# Computed gap between filled and empty levels, distance to the site's neighbours and maximum atomic spin moment for point defects in crystals that contain oxygen

For 6 point defects in crystals that contain oxygen, the gap between filled and empty levels, distance to the site's neighbours and maximum atomic spin moment were calculated with r2SCAN+D3(BJ) using the unnamed code, and the results are collected in the table below.

| crystal | crystal structure | defect | gap between filled and empty levels (eV) | mean distance to neighbours (Å) | max. spin moment of an atom (μB) |
|---|---|---|---|---|---|
| ScNbO4 | P2/c | Ca-doped, cell of 24 atoms | 0.00 | 2.2873 | 0.11 |
| HfO2 | Pca2_1 | H-doped, cell of 24 atoms | 0.54 | 2.2064 | 0.09 |
| TiAl2O5 | Cmcm | Cd-doped, cell of 48 atoms | 0.40 | 2.1686 | 0.20 |
| LiTaO3 | R3c | 25% Te | 0.02 | 2.0449 | 0.17 |
| SrTiO3 | I4/mcm | N-doped, cell of 40 atoms | 0.00 | 1.9542 | 0.56 |
| SiO2 | rutile | Ir-doped, cell of 48 atoms | 0.48 | 1.9364 | 0.52 |

Among these crystals, the distance to the site's neighbours is largest for Ca-doped ScNbO4 (2.2873 Å) and smallest for Ir-doped SiO2 (1.9364 Å). The distance to the site's neighbours and the maximum atomic spin moment tend to move in opposite directions: crystals with a larger distance to the site's neighbours mostly show a smaller maximum atomic spin moment. Compared with H-doped HfO2, Ca-doped ScNbO4 has the larger distance to the site's neighbours (2.2873 Å against 2.2064 Å) and nevertheless the larger maximum atomic spin moment (0.11 μB against 0.09 μB), contrary to the tendency.